Given: the volume per atom and band gap of 15 crystals that contain zinc, as calculated with vdW-DF3-opt2 in Quantum ESPRESSO. The mean atomic mass is not a calculated result. It follows from the formula.

| crystal | volume per atom (Å³) | band gap (eV) | mean atomic mass (u) |
|---|---|---|---|
| Mg4ZnSnO6 (P-3m1) | 10.54 | 0.7 | 31 |
| ZnMoO4 (I4_1/a) | 11.23 | 1.6 | 38 |
| Mg4ZnHgO6 (P-3m1) | 10.34 | 1.1 | 38 |
| Zn3CdO4 (Pm-3m) | 10.91 | 0.0 | 47 |
| ZnS (zinc blende) | 19.55 | 2.0 | 49 |
| MgZnGaAgS4 (I-4) | 21.29 | 1.7 | 49 |
| ZnCd3O4 (Pm-3m) | 12.58 | 0.0 | 58 |
| Zn2AlCu5 (I4/mmm) | 12.29 | 0.0 | 59 |
| ZnSn3O4 (Amm2) | 17.73 | 0.8 | 61 |
| ZnSiSbP (I2_12_12_1) | 23.00 | 0.4 | 62 |
| ZnAlAsSe (R3m) | 23.01 | 1.2 | 62 |
| Zn4Se3S (P-43m) | 21.96 | 1.2 | 66 |
| Zn3Al3Sb2AsSe3 (Cm) | 25.14 | 0.4 | 69 |
| Zn2HgS3 (Imm2) | 21.45 | 0.8 | 71 |
| Zn2AlAgSe4 (I-42m) | 23.49 | 1.0 | 73 |

The volume per atom ranges from 10.34 Å³ for Mg4ZnHgO6 to 25.14 Å³ for Zn3Al3Sb2AsSe3. As a tendency, the mean atomic mass is higher where the volume per atom is larger. ZnAlAsSe and Zn2HgS3 go against it. Although the volume per atom of ZnAlAsSe (23.01 Å³) is larger than that of Zn2HgS3 (21.45 Å³), its mean atomic mass (62 u) is lower than the 71 u of Zn2HgS3. MgZnGaAgS4 and Zn2HgS3 nearly match in volume per atom (21.29 Å³, 21.45 Å³). In mean atomic mass they clearly do not (49 u, 71 u). Averaged over the 6 crystals that contain oxygen, the volume per atom is 12.22 Å³, against 21.24 Å³ for the others.